### Maximum shift of a host atom and outward shift of the neighbours computed for a set of point defects in crystals that contain calcium

What follows are 17 point defects in crystals that contain calcium with their maximum shift of a host atom and outward shift of the neighbours. Every value comes from our own PET-OMat-S calculations in UPET.

| crystal | crystal structure | defect | max. shift of a host atom (Å) | mean outward shift of neighbours (Å) |
|---|---|---|---|---|
| CaMg3H8 | Immm | Mg vacancy (site 1 of 2), cell of 23 atoms | 0.888 | 0.407 |
| Ca4Al6SO12 | I-43m | Al vacancy, cell of 45 atoms | 0.545 | 0.091 |
| SrCaTi2O6 | I-42m | Ti-on-Sr antisite, cell of 40 atoms | 0.487 | −0.084 |
| CaSi2 | R-3m | Si vacancy (site 1 of 2), cell of 23 atoms | 0.447 | −0.411 |
| CaCuF4 | I4/mcm | Ca vacancy, cell of 23 atoms | 0.323 | 0.243 |
| BaCaGe2O6 | P4/mmm | Ge vacancy, cell of 39 atoms | 0.299 | 0.189 |
| CaFe2As2 | I4/mmm | As vacancy, cell of 24 atoms | 0.279 | −0.268 |
| Ca2AsCl | P3m1 | Cl-on-As antisite, +1.5% biaxial strain in the (0001) plane, cell of 36 atoms | 0.241 | 0.089 |
| CaGa2P2 | P6_3/mmc | P vacancy, cell of 29 atoms | 0.223 | −0.223 |
| Ca2Si3C | R32 | Ca vacancy (next to 4 C, 6 Ca and 10 Si), cell of 23 atoms | 0.188 | −0.023 |
| Ca3Zn2Cu2P4 | P-3m1 | Zn-on-P antisite (4-fold site), cell of 44 atoms | 0.161 | 0.016 |
| CsCaF3 | cubic perovskite | Cs vacancy, cell of 34 atoms | 0.140 | 0.108 |
| CaMg2As2 | P-3m1 | Ca-on-Mg antisite, cell of 30 atoms | 0.125 | 0.113 |
| CaS | rock salt | Ca vacancy, cell of 31 atoms | 0.088 | 0.088 |
| SrCa | P4/mmm | Ca vacancy, cell of 31 atoms | 0.087 | 0.004 |
| CaF2 | I4/mmm | F vacancy, +1% biaxial strain in the (001) plane, cell of 23 atoms | 0.018 | 0.018 |
| CaAg | CsCl type | Ag vacancy, cell of 31 atoms | 0.010 | 0.002 |

Do not look for a trend between the maximum shift of a host atom and the outward shift of the neighbours here, because the table does not show one. The mean maximum shift of a host atom is 0.444 Å among the 3 crystals that contain oxygen and 0.230 Å among the rest.